This table holds the band gaps that I calculated for 9 crystals that contain oxygen. The calculations were done with HSE06@PBE in GPAW 26.7.0. The geometries had been relaxed with PBEsol before I ran these calculations. The mean atomic mass is given by the formula and was not part of the calculations.

| crystal | mean atomic mass (u) | band gap (eV) |
|---|---|---|
| HfSiCO6 (P1) | 34.95 | 6.795 |
| MgHfO3 (Pnma) | 50.16 | 6.292 |
| BaZnSO (Cmcm) | 62.69 | 3.432 |
| SiO2 (P4_12_12) | 20.03 | 7.373 |
| HfSi2GeO8 (C2/m) | 36.27 | 5.204 |
| BaCO3 (C2/m) | 39.47 | 6.136 |
| WSnO5 (I4mm) | 54.65 | 4.072 |
| BaZr2PbO6 (Cm) | 62.30 | 5.064 |
| Cs2TaNbO6 (P4/mmm) | 63.57 | 3.115 |

The largest band gap in the table belongs to SiO2 (7.373 eV), the smallest to Cs2TaNbO6 (3.115 eV). On the whole, a larger band gap goes with a lower mean atomic mass in this table.

MgHfO3 and HfSi2GeO8 are an exception. MgHfO3 has the larger band gap (6.292 eV against 5.204 eV). Yet its mean atomic mass is higher, at 50.16 u against 36.27 u. For the 3 crystals that contain silicon, the band gap averages 6.457 eV. For all other crystals in the table it averages 4.685 eV.